Below are calculated volume per atom, band gap and formation energy for 8 crystals that contain aluminium. The method throughout is LDA, and the code is SIESTA 5.4.2. The mean atomic mass is not a calculated result. It follows directly from the formula.

| crystal | structure | mean atomic mass (u) | volume per atom (Å³) | band gap (eV) | formation energy (eV/atom) |
|---|---|---|---|---|---|
| AlTlSb2 | P-4m2 | 118.7 | 32.21 | 0.00 | 0.030 |
| Al5In2Sb2As5 | R3m | 70.2 | 25.53 | 0.00 | -0.297 |
| Al3SbAsP | P3m1 | 51.4 | 23.74 | 0.47 | -0.365 |
| Al3CoNiCu | Amm2 | 43.7 | 11.57 | 0.00 | -0.547 |
| AlInS3 | R-3c | 47.6 | 18.83 | 1.17 | -0.912 |
| Sc2Al2InN5 | Imm2 | 32.9 | 10.17 | 1.27 | -1.687 |
| YAl5N6 | P3m1 | 25.7 | 11.28 | 2.54 | -1.806 |
| BaHfAl2O6 | P4/mmm | 46.6 | 10.07 | 2.02 | -3.417 |

The 3 crystals that contain antimony have a mean band gap of 0.16 eV. The others average 1.40 eV. There is a rough trend in the table: a larger band gap mostly comes with a lower formation energy. An exception to watch for is Al3SbAsP. Its band gap of 0.47 eV is above the 0.00 eV of Al3CoNiCu, and still its formation energy (-0.365 eV/atom) is higher than that of Al3CoNiCu (-0.547 eV/atom).

With LDA, calculated band gaps usually come out smaller than measured ones.